Calculated values of surface energy and mean nearest-neighbour distance for 11 films with (100) faces are collected in the table. All calculations used MACE-MPA-0 and were run in MACE 0.3.16.

| crystal | crystal structure | film | surface energy (J/m²) | mean nearest-neighbour distance (Å) |
|---|---|---|---|---|
| AlCo(100) | Pmmn | 5.4 Å | 1.78 | 2.40 |
| VWSi4(100) | C2/m | 15.7 Å | 1.84 | 2.53 |
| SnO2(100) | I4/m | 10.7 Å | 0.76 | 2.07 |
| CoW2B2(100) | Immm | 6.3 Å | 3.94 | 2.05 |
| HfTiO4(100) | P2_1 | 14.6 Å | 1.13 | 1.96 |
| YCoCuP2(100) | I-4m2 | 5.8 Å | 1.40 | 2.36 |
| MoSiGe(100) | Pmn2_1 | 6.7 Å | 2.08 | 2.53 |
| LaTaSi2O8(100) | I-4m2 | 3.4 Å | 0.78 | 1.74 |
| BaPtSi3(100) | I4mm | 6.6 Å | 0.78 | 2.64 |
| Na3In(100) | I4/mmm | 9.7 Å | 0.26 | 3.30 |
| NiPb3P4(100) | I-42m | 11.9 Å | 0.12 | 2.40 |

- Ranked by mean nearest-neighbour distance, the crystals show no orderly sequence in surface energy.
- Crystals that contain cobalt, 3 in number, average 2.37 J/m² in surface energy, while the remainder average 0.97 J/m².
- Although the mean nearest-neighbour distance is almost equal for the two crystals (2.07 Å for SnO2(100), 2.05 Å for CoW2B2(100)), they differ clearly in surface energy (0.76 J/m² against 3.94 J/m²).